**Crystals of three elements: density of states near the Fermi level, Fermi velocity and volume per atom**

These 8 crystals of three elements are listed with their density of states near the Fermi level, Fermi velocity and volume per atom, which we calculated with RPBE in GPAW. The formula alone gives the mean atomic mass. It does not depend on the calculations.

```json
[
  {"crystal": "ZrVC2", "structure": "P4/mmm", "mean atomic mass (u)": 42, "DOS within 0.2 eV of the Fermi level (states/eV per atom)": 0.5, "mean Fermi velocity (×10⁵ m/s)": 3.8, "volume per atom (Å³)": 11.3},
  {"crystal": "VNiPt", "structure": "Imm2", "mean atomic mass (u)": 102, "DOS within 0.2 eV of the Fermi level (states/eV per atom)": 0.9, "mean Fermi velocity (×10⁵ m/s)": 3.4, "volume per atom (Å³)": 13.4},
  {"crystal": "TiVC2", "structure": "P4/mmm", "mean atomic mass (u)": 31, "DOS within 0.2 eV of the Fermi level (states/eV per atom)": 0.5, "mean Fermi velocity (×10⁵ m/s)": 4.1, "volume per atom (Å³)": 9.8},
  {"crystal": "BeCo2Ge", "structure": "Heusler", "mean atomic mass (u)": 50, "DOS within 0.2 eV of the Fermi level (states/eV per atom)": 0.5, "mean Fermi velocity (×10⁵ m/s)": 2.7, "volume per atom (Å³)": 10.6},
  {"crystal": "NiPtSi2", "structure": "P4mm", "mean atomic mass (u)": 77, "DOS within 0.2 eV of the Fermi level (states/eV per atom)": 0.3, "mean Fermi velocity (×10⁵ m/s)": 5.5, "volume per atom (Å³)": 13.6},
  {"crystal": "NiPdSi2", "structure": "P4mm", "mean atomic mass (u)": 55, "DOS within 0.2 eV of the Fermi level (states/eV per atom)": 0.3, "mean Fermi velocity (×10⁵ m/s)": 6.0, "volume per atom (Å³)": 13.4},
  {"crystal": "NbNiPt", "structure": "Imm2", "mean atomic mass (u)": 116, "DOS within 0.2 eV of the Fermi level (states/eV per atom)": 0.7, "mean Fermi velocity (×10⁵ m/s)": 4.2, "volume per atom (Å³)": 14.9},
  {"crystal": "HfCoSi", "structure": "half-Heusler", "mean atomic mass (u)": 89, "DOS within 0.2 eV of the Fermi level (states/eV per atom)": 1.3, "mean Fermi velocity (×10⁵ m/s)": 1.8, "volume per atom (Å³)": 16.6}
]
```

A higher mean atomic mass usually comes with a larger volume per atom here, with some exceptions. VNiPt breaks this: its mean atomic mass is higher than that of NiPtSi2, 102 u against 77 u, yet its volume per atom is smaller, 13.4 Å³ against 13.6 Å³. The 3 crystals that contain silicon have a mean volume per atom of 14.5 Å³. For the others it is 12.0 Å³.